# Table of formation energy and density of states near the Fermi level for crystals that contain nickel

The formation energy and density of states near the Fermi level of 11 crystals that contain nickel are collected here. Each value is the result of a calculation with PBEsol in VASP.

```
crystal               formation energy (eV/atom)  DOS within 0.2 eV of the Fermi level (states/eV per atom)
Fe2Ni5Pt (Cmmm)                          -0.1094                                                       0.79
NiCu2Ru2 (Immm)                           0.1345                                                       0.74
InNi4Bi (P-6m2)                           0.0495                                                       0.72
Ni3Ru (Pmmn)                              0.1072                                                       1.81
Ni2CuAu3Sn2 (Amm2)                       -0.0277                                                       0.48
Fe2Ni (antifluorite)                      0.5591                                                       1.15
Ni3RuGe4 (Pm)                            -0.3531                                                       0.29
MnFeNi5Ru (Pmm2)                         -0.0083                                                       1.08
NiPtIr6 (P-6m2)                           0.1537                                                       1.71
TaNi3Si3Ge (Pm)                          -0.3580                                                       0.42
NbNi2PtSi4 (Pm)                          -0.4636                                                       0.42
```

In most pairs of crystals, the one with the higher formation energy also has the higher density of states near the Fermi level. Not every crystal fits. NiCu2Ru2 has the higher formation energy (0.1345 eV/atom, against -0.0083 eV/atom for MnFeNi5Ru) but the lower density of states near the Fermi level (0.74 states/eV per atom, against 1.08 states/eV per atom). At one end of the formation energy column stands Fe2Ni with 0.5591 eV/atom. At the other end stands NbNi2PtSi4 with -0.4636 eV/atom.

These are calculated crystals, and the calculations do not show that all of them can be made. Some have never existed outside of paper.